Listed below are the mean nearest-neighbour distance and surface energy of 10 films with (11-20) faces that contain selenium, as obtained from calculations at the PET-MAD-S 1.6+D3(BJ) level with UPET 0.3.1.

```
crystal           crystal structure   film  mean nearest-neighbour distance (Å)  surface energy (J/m²)
Hg2TeSe(11-20)                  R3m  4.6 Å                                 2.65                  0.253
ZnHgTeSe(11-20)                 R3m  8.6 Å                                 2.54                  0.268
HgSe(11-20)                wurtzite  8.9 Å                                 2.59                  0.291
CdSe(11-20)                wurtzite  4.3 Å                                 2.58                  0.402
Zn2TeSe(11-20)                  R3m  4.2 Å                                 2.43                  0.422
Cd3TeSeS(11-20)                P3m1  6.6 Å                                 2.58                  0.462
ZnSe(11-20)                wurtzite  4.0 Å                                 2.37                  0.480
ZnCd2SeS2(11-20)               P3m1  4.1 Å                                 2.37                  0.488
ZnInAsSe(11-20)                 R3m  4.2 Å                                 2.44                  0.521
Zn3Se2S(11-20)                 P3m1  8.0 Å                                 2.33                  0.598
```

The largest mean nearest-neighbour distance in the table belongs to Hg2TeSe(11-20), with 2.65 Å. At the other end of the range lies Zn3Se2S(11-20), with 2.33 Å. For most pairs of crystals in the table, the one with the larger mean nearest-neighbour distance has the lower surface energy.

One departure from the trend concerns ZnInAsSe(11-20) and ZnSe(11-20). With 2.44 Å against 2.37 Å, ZnInAsSe(11-20) has the larger mean nearest-neighbour distance, but its surface energy (0.521 J/m²) is higher than that of ZnSe(11-20) (0.480 J/m²). With mean nearest-neighbour distance values of 2.59 Å and 2.58 Å, HgSe(11-20) and Cd3TeSeS(11-20) are almost indistinguishable in this respect, whereas their surface energy values, 0.291 J/m² and 0.462 J/m², are clearly distinct.